## Mean nearest-neighbour distance, density and effective electron mass in crystals of two elements

The mean nearest-neighbour distance, density and effective electron mass of 11 crystals of two elements follow. They were calculated with VASP, using r2SCAN+D3(BJ).

| crystal | structure | mean nearest-neighbour distance (Å) | density (g/cm³) | electron mass (mₑ) |
|---|---|---|---|---|
| H2S | P4_2nm | 1.35 | 1.324 | 0.75 |
| SCl | Aea2 | 2.01 | 2.094 | 2.66 |
| SO2 | Aea2 | 1.44 | 2.101 | 2.41 |
| SiO2 | P2_1 | 1.61 | 2.307 | 0.54 |
| SiP2 | Pbam | 2.24 | 2.458 | 0.32 |
| SiBr4 | P2_1/c | 2.19 | 3.455 | 0.73 |
| GeO2 | P6_222 | 1.73 | 3.552 | 0.39 |
| Si3N4 | Fd-3m | 1.80 | 4.069 | 0.38 |
| CdBr2 | R-3m | 2.79 | 5.208 | 0.29 |
| CuI | P3m1 | 2.58 | 6.061 | 0.24 |
| HgS | Pnma | 2.37 | 7.814 | 0.35 |

There is a negative tendency. Where the density is higher, the effective electron mass is mostly smaller. Not every pair fits. For GeO2 the density is 3.552 g/cm³ and the effective electron mass is 0.39 mₑ. For SiP2 they are 2.458 g/cm³ and 0.32 mₑ. The effective electron mass of GeO2 is larger, although its density is higher. The highest density belongs to HgS, at 7.814 g/cm³. The lowest density belongs to H2S, at 1.324 g/cm³.